**Results for crystals that contain oxygen: band gap, density and mean nearest-neighbour distance**

The band gap, density and mean nearest-neighbour distance of 11 crystals that contain oxygen are listed below. They were computed with CP2K, using PBE+D3(BJ).

| crystal | structure | band gap (eV) | density (g/cm³) | mean nearest-neighbour distance (Å) |
|---|---|---|---|---|
| AlHO2 | Pnma | 5.9 | 3.38 | 1.3713 |
| SiO2 | P6_422 | 6.3 | 2.41 | 1.6185 |
| AlPO4 | P3_221 | 5.8 | 2.68 | 1.5780 |
| Zn3SO2 | Imm2 | 0.5 | 5.04 | 2.0482 |
| AlCuO2 | R-3m | 1.7 | 5.07 | 1.8914 |
| LaBiS2O | P4/nmm | 0.8 | 6.25 | 2.5353 |
| Te3O4 | Pmmm | 0.2 | 4.67 | 2.1271 |
| KNaO | half-Heusler | 1.8 | 2.38 | 2.6051 |
| CsBiO2 | R-3m | 0.6 | 7.57 | 2.6263 |
| K2Zn2O3 | P2_1/c | 1.5 | 4.02 | 2.1514 |
| Sb2O3 | P-3m1 | 0.3 | 6.68 | 2.3126 |

In most cases, a higher density goes with a smaller band gap. LaBiS2O does not fit the pattern when set beside Te3O4. Its density is higher (6.25 g/cm³ against 4.67 g/cm³). Its band gap is larger (0.8 eV against 0.2 eV). The band gap averages 4.5 eV over the 3 crystals that contain aluminium. Over the rest it averages 1.5 eV. The band gap is largest for SiO2, with 6.3 eV. It is smallest for Te3O4, with 0.2 eV.